### Computed values of effective hole mass, volume per atom and effective electron mass for crystals that contain zinc

Listed here are 15 crystals that contain zinc together with their effective hole mass, volume per atom and effective electron mass, each calculated with r2SCAN in VASP.

| crystal | structure | hole mass (mₑ) | volume per atom (Å³) | electron mass (mₑ) |
|---|---|---|---|---|
| ZnBe2F6 | C222 | 3.8 | 14.9 | 0.768 |
| ZnSnO3 | R3c | 2.3 | 11.3 | 0.220 |
| ZnF2 | P6_222 | 2.0 | 22.6 | 0.612 |
| CsLiZnF4 | P4/mmm | 1.7 | 16.1 | 0.550 |
| Ba2ZnB2O6 | R-3m | 1.4 | 12.5 | 0.458 |
| Mg2ZnO3 | P3m1 | 1.1 | 11.8 | 0.330 |
| Na2Zn2O3 | P4_32_12 | 1.0 | 12.7 | 0.293 |
| ZrZn4SiGeSnN8 | P1 | 0.7 | 12.2 | 0.273 |
| Mg3ZnSe4 | R-3m | 0.6 | 20.0 | 0.282 |
| MgSc4ZnS8 | F-43m | 0.5 | 21.2 | 0.396 |
| Zn4SeS3 | Pm | 0.5 | 20.3 | 0.182 |
| Zn3Cd2HgS6 | P1 | 0.4 | 22.4 | 0.163 |
| Mg3Zn5Te8 | Pmm2 | 0.3 | 30.5 | 0.148 |
| ZnCd2Te2Se | I-4m2 | 0.2 | 30.9 | 0.095 |
| ZnCdSn2As2P2 | P1 | 0.1 | 25.3 | 0.045 |

The volume per atom ranges from 11.3 Å³ for ZnSnO3 to 30.9 Å³ for ZnCd2Te2Se. Crystals with a larger effective hole mass tend to have a smaller volume per atom. The tendency does not hold for ZnF2 and ZrZn4SiGeSnN8. Although the effective hole mass of ZnF2 is larger (2.0 mₑ, compared with 0.7 mₑ), its volume per atom of 22.6 Å³ is larger than the 12.2 Å³ of ZrZn4SiGeSnN8. The 4 crystals that contain oxygen have a mean volume per atom of 12.1 Å³, the remaining ones a mean of 21.5 Å³.